# Band gap and mean nearest-neighbour distance of crystals of space group R-3

We calculated the band gap and mean nearest-neighbour distance of 10 crystals of space group R-3 with r2SCAN. The calculations used VASP 6.6.1. The table gives the results.

```
crystal	band gap (eV)	mean nearest-neighbour distance (Å)
Ni3PtAs8	0.00	2.3986
TlMo6Te8	0.00	2.7574
LiAsCl6	1.57	2.3124
LaScB2Se6	1.83	2.1347
CaLa2TiO6	3.72	2.0808
Mg6WTeO12	3.91	1.9451
La2O3	4.06	2.3811
CaPbC2O6	4.62	1.5233
La2MgGeO6	4.92	2.0196
LuScO3	4.94	2.1091
```

TlMo6Te8 has the largest mean nearest-neighbour distance, 2.7574 Å. CaPbC2O6 has the smallest mean nearest-neighbour distance, 1.5233 Å. Crystals with a larger mean nearest-neighbour distance tend to have a smaller band gap.

Compare LuScO3 with Mg6WTeO12. The mean nearest-neighbour distance of LuScO3 is larger, at 2.1091 Å against 1.9451 Å. But its band gap is larger, at 4.94 eV against 3.91 eV. Another exception involves La2O3 and LaScB2Se6. La2O3 has the larger mean nearest-neighbour distance, with 2.3811 Å compared with 2.1347 Å for LaScB2Se6. Even so, its band gap of 4.06 eV is larger than the 1.83 eV of LaScB2Se6.